The table lists the volume per atom, lattice parameter c and density of 6 crystals of space group P4_2/mnm that contain oxygen, calculated with PBEsol+U in the unnamed plane-wave code.

```
crystal  volume per atom (Å³)   c (Å)  density (g/cm³)
TiO2                    10.47  2.9805             4.22
VO2                      9.83  2.8671             4.67
SiO2                     7.85  2.6785             4.23
GeO2                     9.43  2.8842             6.14
HfO2                    12.48  3.2097             9.34
SnO2                    12.18  3.2120             6.85
```

Of all entries, SnO2 has the largest lattice parameter c, at 3.2120 Å, while SiO2 has the smallest, at 2.6785 Å. Where the volume per atom is larger, the lattice parameter c tends to be larger too. The trend fails for VO2 against GeO2. With the larger volume per atom (9.83 Å³ against 9.43 Å³), VO2 has the smaller lattice parameter c (2.8671 Å against 2.8842 Å). For SiO2 2.6785 Å, GeO2 2.8842 Å, SnO2 3.2120 Å, where only one element changes down its group, the lattice parameter c climbs at each step.